**Values of formation energy, shear modulus and transverse speed of sound across crystals that contain chromium**

This table holds the formation energy, shear modulus and transverse speed of sound for 11 crystals that contain chromium. None of it is measured: the numbers were computed with MACE-MPA-0, using MACE 0.3.16.

```
crystal,structure,formation energy (eV/atom),shear modulus (GPa),transverse speed of sound (km/s)
Cr2Pd3Pt3,Fmmm,-0.19,90.5,2.55
TaCr,Cmmm,0.13,92.1,2.67
HfCrN2,P-3m1,-0.86,84.0,2.89
Cr3MoN2,Imm2,-0.28,81.7,3.29
TaCrN2,Pmm2,-0.69,145.3,3.61
Cr6Cu2CN,Fm-3m,-0.03,96.8,3.70
Cr3Mo,Fm-3m,0.07,110.9,3.71
CrWP4,Cm,-0.36,99.0,3.73
CrC,WC type,0.05,125.5,4.39
Cr2AlB,P6_3/mmc,-0.12,111.9,4.68
TiCrAlC,P-6m2,-0.46,103.5,4.73
```

The formation energy ranges from −0.86 eV/atom for HfCrN2 up to 0.13 eV/atom for TaCr. As far as this table goes, the shear modulus and the formation energy are not related in any obvious way. The mean formation energy is −0.46 eV/atom among the 4 crystals that contain nitrogen and −0.13 eV/atom among the rest.